Calculated density of states near the Fermi level, density and band gap of crystals of space group Fm-3m

The table holds calculated density of states near the Fermi level, density and band gap of 9 crystals of space group Fm-3m. Method: PBE. Program: CP2K 2026.2. The mean atomic mass comes from the formula, not from the calculations. With PBE, calculated volumes usually exceed measured ones slightly. The densities come out slightly low. These calculations do not show whether all of these crystals can be made. Some exist only on paper.

\begin{tabular}{lrrrr}
\hline
crystal & DOS within 0.2 eV of the Fermi level (states/eV per atom) & mean atomic mass (u) & density (g/cm³) & band gap (eV) \\
\hline
CaLaTi2O6 & 0.2 & 37.1 & 5.09 & 0.000 \\
Ba2ZrNbO6 & 0.2 & 55.5 & 6.23 & 0.000 \\
CaLaNi2S6 & 0.7 & 48.9 & 4.29 & 0.000 \\
BaWF6 & 1.8 & 54.4 & 3.68 & 0.000 \\
Zr3Sn & 1.5 & 98.1 & 7.29 & 0.000 \\
ZrTaF6 & 0.8 & 48.3 & 4.41 & 0.000 \\
ZrNbF6 & 1.1 & 37.3 & 3.35 & 0.000 \\
BaBiO3 & 0.1 & 78.9 & 7.41 & 0.000 \\
AlW3 & 0.8 & 144.6 & 15.31 & 0.000 \\
\hline
\end{tabular}

Sorted by density, the crystals show a mostly rising mean atomic mass. A crystal with a higher density usually has a higher mean atomic mass. CaLaTi2O6 and BaWF6 break the trend. The density is higher for CaLaTi2O6 (5.09 g/cm³) than for BaWF6 (3.68 g/cm³). The mean atomic mass is lower for CaLaTi2O6 (37.1 u) than for BaWF6 (54.4 u). BaWF6 is less dense than CaLaTi2O6 although its atoms are heavier. They take up more room (24.5 Å³ per atom against 12.1 Å³). That is the whole reason, since density is mean atomic mass over volume per atom. Of the crystals in the table, 3 contain fluorine. Mean density of this group: 3.81 g/cm³. Mean density of the others: 7.60 g/cm³. AlW3 has the highest density in the table, 15.31 g/cm³. The lowest density belongs to ZrNbF6, with 3.35 g/cm³.